## Table of density and lattice parameter a for crystals with the antifluorite structure

For 10 crystals with the antifluorite structure, the density and lattice parameter a below were calculated with PBE+D3 using CP2K. Mean atomic masses follow from the formulas, not from the calculations.

```json
[
  {"crystal": "Ga2Au", "density (g/cm³)": 9.8, "a (Å)": 6.11, "mean atomic mass (u)": 112},
  {"crystal": "Zn2Au", "density (g/cm³)": 10.0, "a (Å)": 6.02, "mean atomic mass (u)": 109},
  {"crystal": "Al2Au", "density (g/cm³)": 7.8, "a (Å)": 5.98, "mean atomic mass (u)": 84},
  {"crystal": "Ag2S", "density (g/cm³)": 7.0, "a (Å)": 6.16, "mean atomic mass (u)": 83},
  {"crystal": "Ag2O", "density (g/cm³)": 8.2, "a (Å)": 5.72, "mean atomic mass (u)": 77},
  {"crystal": "Ca2As", "density (g/cm³)": 3.1, "a (Å)": 6.95, "mean atomic mass (u)": 52},
  {"crystal": "Li2Te", "density (g/cm³)": 3.6, "a (Å)": 6.42, "mean atomic mass (u)": 47},
  {"crystal": "Na2O", "density (g/cm³)": 2.5, "a (Å)": 5.51, "mean atomic mass (u)": 21},
  {"crystal": "Li2S", "density (g/cm³)": 1.7, "a (Å)": 5.61, "mean atomic mass (u)": 15},
  {"crystal": "Li2O", "density (g/cm³)": 2.1, "a (Å)": 4.57, "mean atomic mass (u)": 10}
]
```

The density ranges from 1.7 g/cm³ for Li2S to 10.0 g/cm³ for Zn2Au. The mean atomic mass mostly follows the density, being higher in crystals whose density is higher.

The tendency fails for Zn2Au compared with Ga2Au: density 10.0 g/cm³ against 9.8 g/cm³, yet mean atomic mass 109 u against 112 u, so its mean atomic mass is lower despite its higher density. Mean density: 9.2 g/cm³ for the 3 crystals that contain gold, 4.0 g/cm³ for the rest.